## Calculated formation energy and minimum direct gap of crystals that contain chlorine

For 13 crystals that contain chlorine, the formation energy and minimum direct gap were calculated with r2SCAN+rVV10, using VASP. The results are given in the following table. The mean atomic mass required no calculation of the crystal and was obtained from the formula alone.

| crystal | formation energy (eV/atom) | mean atomic mass (u) | minimum direct gap (eV) |
|---|---|---|---|
| LiCl (rock salt) | -2.1178 | 21.20 | 7.4 |
| Mg3ICl5 (P31m) | -2.0684 | 41.90 | 5.5 |
| Rb2CaH2Cl2 (P4/mmm) | -1.4777 | 40.56 | 4.2 |
| ZrPCl (P3m1) | -1.3692 | 52.55 | 2.2 |
| WCl6 (Im-3m) | -1.0346 | 56.65 | 2.3 |
| InCl (Cmcm) | -0.9918 | 75.13 | 1.3 |
| MoCl6 (Im-3m) | -0.9240 | 44.09 | 1.7 |
| SiHCl2 (P2_1/c) | -0.9022 | 25.00 | 5.0 |
| GeICl (Pnma) | -0.7412 | 78.33 | 2.8 |
| HgCl (I4/mmm) | -0.7119 | 118.02 | 3.3 |
| BiTeCl (P6_3mc) | -0.7046 | 124.01 | 1.5 |
| Ga2NCl (P-6m2) | -0.4158 | 47.23 | 0.7 |
| HCCl2 (P2_1/c) | -0.3487 | 20.98 | 5.7 |

In most cases, a larger minimum direct gap was accompanied by a lower mean atomic mass. An exception to this tendency was HgCl: its minimum direct gap was larger than that of Ga2NCl (3.3 eV against 0.7 eV), yet its mean atomic mass was higher (118.02 u against 47.23 u). GeICl and MoCl6 also departed from the tendency: the minimum direct gap of GeICl was larger (2.8 eV compared with 1.7 eV), but its mean atomic mass (78.33 u) was higher than the mean atomic mass of MoCl6 (44.09 u). The 3 crystals that contain hydrogen had a mean minimum direct gap of 5.0 eV, against 2.9 eV for the others.